All values of mean nearest-neighbour distance, bulk modulus and elastic constant C11 in this table come from r2SCAN+rVV10 calculations performed with the unnamed code on 8 crystals that contain oxygen.

```
crystal             mean nearest-neighbour distance (Å)  bulk modulus (GPa)  C11 (GPa)
Ca4Sb2O (I4/mmm)                                   2.67                  55      115.8
Ca4P2O (I4/mmm)                                    2.52                  68      154.4
Ca4As2O (I4/mmm)                                   2.56                  64      143.0
TiSnPb2O6 (P4mm)                                   2.05                 136      288.1
TaAlPb2O6 (Fm-3m)                                  2.10                 197      308.6
CaHfAl2O6 (P4/mmm)                                 1.96                 224      421.1
Ca4Bi2O (I4/mmm)                                   2.70                  51      106.1
YScAl2O6 (R3)                                      1.97                 196      363.5
```

Among these crystals, CaHfAl2O6 has the highest elastic constant C11, 421.1 GPa, and Ca4Bi2O the lowest elastic constant C11, 106.1 GPa. Moving to entries with a higher elastic constant C11, one usually finds that the mean nearest-neighbour distance is smaller. An exception is TaAlPb2O6: its elastic constant C11 (308.6 GPa) is higher than that of TiSnPb2O6 (288.1 GPa), yet its mean nearest-neighbour distance, 2.10 Å, is larger than that of TiSnPb2O6 (2.05 Å). Averaged over the 3 entries that contain aluminium, the elastic constant C11 is 364.4 GPa, whereas the remaining crystals average 161.5 GPa. Each step down the group in Ca4P2O 154.4 GPa, Ca4As2O 143.0 GPa, Ca4Sb2O 115.8 GPa, Ca4Bi2O 106.1 GPa is accompanied by a decrease in the elastic constant C11.